Data set: band gaps of crystals of space group P3m1 that contain phosphorus

We calculate the band gaps of 7 crystals of space group P3m1 that contain phosphorus with HSE06, running VASP 6.6.1, and collect the results in this table. The calculations start from structures already relaxed with r2SCAN. We derive the mean atomic mass from the chemical formula, not from the calculations.

\begin{tabular}{lrr}
\hline
crystal & mean atomic mass (u) & band gap (eV) \\
\hline
Al2BAsP2 & 34 & 1.406 \\
Al3Ga3AsP5 & 43 & 2.066 \\
Y3Sc2InP6 & 55 & 0.000 \\
In2AsP & 84 & 0.836 \\
In3SbP2 & 88 & 0.000 \\
In6As5P & 91 & 0.561 \\
In6Sb2AsP3 & 92 & 0.000 \\
\hline
\end{tabular}

In most cases, a crystal whose mean atomic mass is higher has a smaller band gap. In6As5P breaks the pattern relative to Y3Sc2InP6. Its mean atomic mass is higher (91 u against 55 u), while its band gap is larger (0.561 eV against 0.000 eV).